The table lists the formation energy and volume per atom of 8 crystals of space group Fmm2, calculated with PET-OMat-S in UPET 0.3.1. The mean atomic mass is not a calculated result. It follows from the formula.

| crystal | formation energy (eV/atom) | mean atomic mass (u) | volume per atom (Å³) |
|---|---|---|---|
| Fe2NiPtB2 | −0.170 | 65 | 9.880 |
| AlCo2Ni2Si7 | −0.447 | 38 | 13.199 |
| Zn4Cd4TeSeS6 | −0.657 | 69 | 24.575 |
| ZnCd3Se2S2 | −0.656 | 78 | 26.312 |
| In8AsP7 | −0.230 | 76 | 26.825 |
| Si2Ge3Sn3 | 0.087 | 79 | 27.354 |
| Cs2Ag2IBr5 | −1.028 | 101 | 36.637 |
| Cs2SnI3Cl3 | −1.372 | 97 | 42.753 |

Where the mean atomic mass is higher, the volume per atom is usually larger too. One case against the trend: for Fe2NiPtB2 the mean atomic mass is 65 u and the volume per atom is 9.880 Å³, for AlCo2Ni2Si7 the mean atomic mass is 38 u and the volume per atom is 13.199 Å³. The higher mean atomic mass here comes with the smaller volume per atom. Range of the volume per atom: from 9.880 Å³ for Fe2NiPtB2 to 42.753 Å³ for Cs2SnI3Cl3.